Table of lattice parameter a, formation energy and density for 8 crystals of space group Fd-3m that contain carbon. The calculations were done in UPET 0.3.1 with PET-OMat-S.

| crystal | a (Å) | formation energy (eV/atom) | density (g/cm³) |
|---|---|---|---|
| Hf2CN | 9.1873 | −1.473 | 13.122 |
| TiNbC2 | 8.8476 | −0.733 | 6.322 |
| Nb2C | 8.8440 | −0.426 | 7.598 |
| TiTaC2 | 8.8268 | −0.819 | 9.768 |
| Ta2C | 8.7715 | −0.524 | 14.720 |
| NbVC2 | 8.6889 | −0.449 | 6.799 |
| Si2C | 8.1552 | 0.678 | 3.340 |
| V2C | 8.1235 | −0.439 | 5.645 |

Si2C comes out with the highest formation energy, 0.678 eV/atom. The lowest formation energy belongs to Hf2CN, at −1.473 eV/atom. Roughly speaking, lattice parameter a runs against formation energy: a higher formation energy mostly goes with a smaller lattice parameter a. Not every pair follows it. For Nb2C the formation energy is −0.426 eV/atom and for Ta2C it is −0.524 eV/atom, but the lattice parameter a of Nb2C (8.8440 Å) is larger than that of Ta2C (8.7715 Å).